A comparison of band gap, electron affinity and ionisation energy among films that contain silicon

Using RPBE calculations run in VASP, the band gap, electron affinity and ionisation energy were determined for 8 films that contain silicon. The results are shown below. The crystal structures were not relaxed with the method used for the properties but, in a preceding step, with PBEsol.

\begin{tabular}{lrrrrr}
\hline
crystal & crystal structure & film & band gap (eV) & electron affinity (eV) & ionisation energy (eV) \\
\hline
WSiO4(110) & I4\_1md & 8.7 Å & 0.4 & 4.2 & 4.646 \\
SiGe(010) & Imm2 & 6.5 Å, H-capped & 0.9 & 3.7 & 4.571 \\
SiGeSn2(11-20) & R3m & 6.4 Å, H-capped & 1.2 & 3.4 & 4.605 \\
SiGeSn(100) & Ima2 & 6.2 Å, H-capped & 1.3 & 3.3 & 4.577 \\
Si3N4(0001) & P6\_3/m & 5.8 Å & 2.3 & 3.7 & 6.064 \\
SiC(10-10) & P6\_3mc & 10.7 Å, H-capped & 2.6 & 2.4 & 4.952 \\
SiGeO4(001) & P2\_1 & 7.0 Å & 2.9 & 5.1 & 7.908 \\
SiO2(0001) & P3\_221 & 9.1 Å & 3.9 & 4.4 & 8.254 \\
\hline
\end{tabular}

In these crystals, a higher ionisation energy generally goes along with a larger band gap. The trend does not hold for every pair. For WSiO4(110) the ionisation energy is 4.646 eV, higher than the 4.577 eV of SiGeSn(100), but the band gap of WSiO4(110) is 0.4 eV, which is smaller than the 1.3 eV found for SiGeSn(100). At 8.254 eV, the ionisation energy of SiO2(0001) is highest among these crystals, and at 4.571 eV, that of SiGe(010) is lowest. Averaged over the 3 crystals that contain oxygen, the ionisation energy is 6.936 eV, compared with 4.954 eV for the others.